The following table gives mean nearest-neighbour distance and formation energy for 12 crystals that contain zinc, as calculated by Quantum ESPRESSO at the PBEsol level. The column for mean atomic mass is computed from the formula alone. Not all of these crystals are necessarily makeable. The calculations do not address this, and some crystals exist only on paper.

| crystal | structure | mean nearest-neighbour distance (Å) | formation energy (eV/atom) | mean atomic mass (u) |
|---|---|---|---|---|
| ZnHg2PbSe4 | R3m | 2.61 | -0.2904 | 124 |
| MgZnTe2 | P3m1 | 2.67 | -0.5813 | 86 |
| Zn3Cd2Te2S3 | R3m | 2.44 | -0.5098 | 77 |
| Zn2PbO4 | Cmmm | 1.97 | -1.2086 | 57 |
| ZnCu2SnO4 | I-4 | 2.00 | -0.9354 | 47 |
| ZnCd2Hg2Te5 | Imm2 | 2.77 | -0.2607 | 133 |
| ZnCd2Te3 | Cmc2_1 | 2.69 | -0.3654 | 112 |
| MgZn2CdTe4 | Cm | 2.68 | -0.4817 | 97 |
| TiZnPd2 | Heusler | 2.66 | -0.6008 | 82 |
| VZn6Mo | P4/mmm | 2.65 | -0.0640 | 67 |
| Zn3SnO4 | P3m1 | 2.01 | -1.3256 | 47 |
| Mg3ZnO4 | P-43m | 1.97 | -2.3527 | 25 |

The data show a general tendency for mean nearest-neighbour distance to increase as mean atomic mass increases. One exception: mean atomic mass is 124 u for ZnHg2PbSe4 and 86 u for MgZnTe2, while mean nearest-neighbour distance is 2.61 Å for ZnHg2PbSe4 and 2.67 Å for MgZnTe2, so the mean nearest-neighbour distance of ZnHg2PbSe4 is smaller despite its higher mean atomic mass.